For 12 crystals of space group P2/m I computed the volume per atom and density of states near the Fermi level with LDA in the unnamed code, and the results are collected in the table below. The mean atomic mass does not depend on the calculations at all, as it is fixed by the formula.

\begin{tabular}{lrrr}
\hline
crystal & volume per atom (Å³) & mean atomic mass (u) & DOS within 0.2 eV of the Fermi level (states/eV per atom) \\
\hline
Al5Ag & 15.9 & 40 & 0.4 \\
MnRhP4 & 13.2 & 47 & 0.3 \\
GeSeS & 20.2 & 61 & 0.2 \\
TiTaAl2 & 16.1 & 71 & 0.9 \\
TaSnS4 & 20.6 & 71 & 0.4 \\
LiAg2 & 15.0 & 74 & 0.2 \\
Cu3Pt & 12.0 & 96 & 0.4 \\
AgMo3 & 15.3 & 99 & 0.8 \\
TiTaRu2 & 14.9 & 108 & 0.9 \\
CoPdTe4 & 22.3 & 113 & 0.4 \\
AgW3 & 15.6 & 165 & 0.6 \\
GePb3 & 26.9 & 174 & 0.5 \\
\hline
\end{tabular}

The volume per atom spans from 12.0 Å³ for Cu3Pt up to 26.9 Å³ for GePb3. Comparing the mean atomic mass with the volume per atom row by row, no consistent pattern shows up.

As is usual for LDA, the volumes are likely slightly too small and the densities therefore slightly too high.